# Results for the work function and density of states near the Fermi level of films with (010) faces

The table lists the work function and density of states near the Fermi level of 14 films with (010) faces, calculated with LDA in CP2K. The geometries were taken from an earlier relaxation with PBEsol.

| crystal | crystal structure | film | work function (eV) | DOS within 0.2 eV of the Fermi level (states/eV per atom) |
|---|---|---|---|---|
| GaIn2AsN2(010) | Imm2 | 7.5 Å | 4.47 | 0.2 |
| FeB4(010) | Pnnm | 7.9 Å | 6.07 | 0.3 |
| V2C(010) | Pbcn | 11.4 Å | 3.86 | 0.8 |
| FeCo(010) | Cmmm | 8.0 Å | 4.71 | 0.9 |
| Al3CoNi2(010) | P2_1/m | 6.0 Å | 4.92 | 0.6 |
| Si4GeC(010) | Imm2 | 7.2 Å | 4.92 | 0.2 |
| GaInSb2(010) | Cm | 11.4 Å | 4.50 | 0.4 |
| Si3Ge4C(010) | Cm | 7.5 Å | 4.61 | 0.1 |
| MgAl3Si2(010) | – | 7 Å, Si at the surface | 4.08 | 0.3 |
| VNi2(010) | Immm | 5.3 Å | 4.69 | 1.7 |
| Ni2Ge(010) | Pnma | 7.6 Å | 4.88 | 0.6 |
| Ni2SiGe(010) | P2_1/m | 5.1 Å | 4.59 | 0.5 |
| TiNiSi(010) | Pnma | 7.3 Å | 4.56 | 1.1 |
| TiCoSi(010) | Pnma | 5.5 Å | 4.62 | 0.8 |

Within this set of crystals, the density of states near the Fermi level showed no clear dependence on the work function. The extremes of the work function were 6.07 eV for FeB4(010) and 3.86 eV for V2C(010). Despite a similar work function, 4.61 eV for Si3Ge4C(010) and 4.62 eV for TiCoSi(010), their density of states near the Fermi level differed markedly, at 0.1 states/eV per atom and 0.8 states/eV per atom.